The table lists the volume per atom and density of 9 crystals that contain silver, calculated with PBEsol in VASP. Mean atomic mass: computed from the formula, independent of the calculations.

| crystal | structure | volume per atom (Å³) | mean atomic mass (u) | density (g/cm³) |
|---|---|---|---|---|
| K3Ag3Bi2 | P-6m2 | 30.445 | 107 | 5.856 |
| Nb3Ag2TeS6 | Amm2 | 18.860 | 68 | 5.976 |
| VAg3O4 | C2/c | 13.976 | 55 | 6.513 |
| Mg2AgBiO4 | Pmc2_1 | 13.377 | 54 | 6.663 |
| Ag3IBr2 | P-6m2 | 24.681 | 102 | 6.844 |
| Mg3InAg4 | R-3m | 17.980 | 77 | 7.148 |
| In3CuAg | P3m1 | 20.652 | 103 | 8.296 |
| CoAg | P4mm | 13.612 | 83 | 10.174 |
| NiAg3 | Pmm2 | 15.101 | 96 | 10.509 |

Extremes of volume per atom: maximum 30.445 Å³ (K3Ag3Bi2), minimum 13.377 Å³ (Mg2AgBiO4). The table shows a broad positive relation between volume per atom and mean atomic mass: a larger volume per atom usually accompanies a higher mean atomic mass. An exception is Nb3Ag2TeS6: its volume per atom is larger than that of CoAg (18.860 Å³ against 13.612 Å³), yet its mean atomic mass is lower (68 u against 83 u). Pair with matching volume per atom but differing mean atomic mass: Mg2AgBiO4 (13.377 Å³, 54 u) and CoAg (13.612 Å³, 83 u).